### Maximum zone-centre phonon frequency without LO shift and longitudinal speed of sound of crystals of three elements

This table contains calculated values of maximum zone-centre phonon frequency without LO shift and longitudinal speed of sound for 11 crystals of three elements. All calculations were done in UPET using PET-OMAD-S.

```
crystal   structure  max. phonon at Γ, no LO shift (cm⁻¹)  longitudinal speed of sound (km/s)
GaAlN2         P3m1                                691.82                                8.35
ZnCdO2        P-4m2                                491.36                                4.98
VMo3N4        P-6m2                                599.62                                7.94
TiNb2N3       P-6m2                                616.49                                8.33
In8As7P          Pm                                304.15                                4.06
Ge3Sn3N8         R3                                789.18                                5.63
LiLaAg2      P4/mmm                                218.93                                3.11
GaIn3As4      P-43m                                224.91                                4.07
TiTaAl4        Amm2                                347.62                                6.08
Mg7Te6Se       R-3m                                273.50                                4.34
TiNbAl6        Cmmm                                364.61                                7.48
```

There is a tendency for the maximum zone-centre phonon frequency without LO shift to be higher in crystals whose longitudinal speed of sound is higher. One exception is VMo3N4. Its longitudinal speed of sound is higher than that of Ge3Sn3N8 (7.94 km/s against 5.63 km/s), but its maximum zone-centre phonon frequency without LO shift, 599.62 cm⁻¹, is lower than that of Ge3Sn3N8, 789.18 cm⁻¹. The same kind of exception occurs for TiTaAl4 and ZnCdO2. Although TiTaAl4 has the higher longitudinal speed of sound of the two (6.08 km/s against 4.98 km/s), its maximum zone-centre phonon frequency without LO shift is lower: 347.62 cm⁻¹ against 491.36 cm⁻¹.